**Computed Grüneisen parameter and elastic constant C44 for crystals that contain beryllium**

The table below collects the Grüneisen parameter and elastic constant C44 for 7 crystals that contain beryllium, computed with PET-OMAD-S in UPET.

| crystal | Grüneisen parameter at 300 K | C44 (GPa) |
|---|---|---|
| Be2B (antifluorite) | 0.79 | 162 |
| Be5Co (F-43m) | 1.41 | 125 |
| Be5Pd (F-43m) | 1.59 | 118 |
| BeRh (CsCl type) | 1.89 | 95 |
| BeAu (CsCl type) | 2.75 | 63 |
| Be2TeSe (I-42d) | 0.88 | 55 |
| ZnBeS2 (R3m) | 0.78 | 40 |

As for Grüneisen parameter and elastic constant C44, I can't see a clear link between them in these numbers. Of all the crystals here, BeAu gives the largest Grüneisen parameter, 2.75, and ZnBeS2 the smallest Grüneisen parameter, 0.78. In Grüneisen parameter, Be2B and ZnBeS2 are almost level, 0.79 against 0.78. In elastic constant C44 they are clearly apart, 162 GPa against 40 GPa.